The table lists refractive index and formation energy for 11 crystals of space group I4_1md, calculated with PBEsol in VASP.

| crystal | long-wavelength refractive index | formation energy (eV/atom) |
|---|---|---|
| HfTiO4 | 2.5 | -3.368 |
| HfSiO4 | 2.1 | -3.069 |
| HfGeO4 | 2.2 | -2.626 |
| SiCO4 | 1.8 | -1.866 |
| TaAlO4 | 2.2 | -2.994 |
| Ba2S3 | 2.4 | -1.720 |
| TiSnO4 | 2.4 | -2.416 |
| MgZnF4 | 1.5 | -2.933 |
| Au2BrCl | 2.4 | -0.162 |
| TiSiO4 | 2.4 | -2.907 |
| SnSiO4 | 2.0 | -2.170 |

In this set, formation energy does not follow refractive index in any clear way.